Computed effective hole mass and effective electron mass for crystals that contain lithium

This table covers 6 crystals that contain lithium. Its columns give the effective hole mass and effective electron mass, computed with PBE+U using SIESTA. The geometries were fixed in advance. They had been relaxed with PBEsol.

```
crystal    structure  hole mass (mₑ)  electron mass (mₑ)
Li2TaNbO6        R-3            1.73                0.61
Li3PO4        Pmn2_1            3.21                0.61
Li2TaVO6         R-3            1.87                0.65
Li2TaSbO6        R-3            2.04                0.63
Li2MnF4         Cmmm            4.06                0.61
Li2TaAsO6        R-3            2.28                0.67
```

Does the effective hole mass follow the effective electron mass? In this table, not in any clear way. Li2MnF4 has the largest effective hole mass here, 4.06 mₑ. Li2TaNbO6 has the smallest, 1.73 mₑ.

One caveat: these calculations say nothing about whether each crystal can be made. Some are only known on paper.